Consider the following 11 crystals of four elements. Their Poisson's ratio and minimum direct gap were calculated using SIESTA 5.4.2 at the RPBE level, and the results are given in the table.

```
crystal             Poisson's ratio  minimum direct gap (eV)
MgZnCd2O4 (Pm)                0.379                     0.74
GaInCu2O4 (P-3m1)             0.368                     0.71
Cs2LaAgCl6 (Fm-3m)            0.367                     3.56
ScGaCu2O4 (P-3m1)             0.341                     1.25
Cs2LiLaCl6 (Fm-3m)            0.307                     4.38
Cs2NaLaCl6 (Fm-3m)            0.294                     4.55
RbPb2PBr2 (P-6m2)             0.290                     0.39
Na2TaNbO6 (P4/mmm)            0.256                     1.89
Ba2TaAlO6 (Fm-3m)             0.240                     3.54
Y2ScAlN4 (P2/m)               0.240                     0.37
Y2ScInN4 (P2/m)               0.239                     0.86
```

Looking down the minimum direct gap column, the values run from 0.37 eV for Y2ScAlN4 up to 4.55 eV for Cs2NaLaCl6. In this table there is no clear relation between the minimum direct gap and the Poisson's ratio.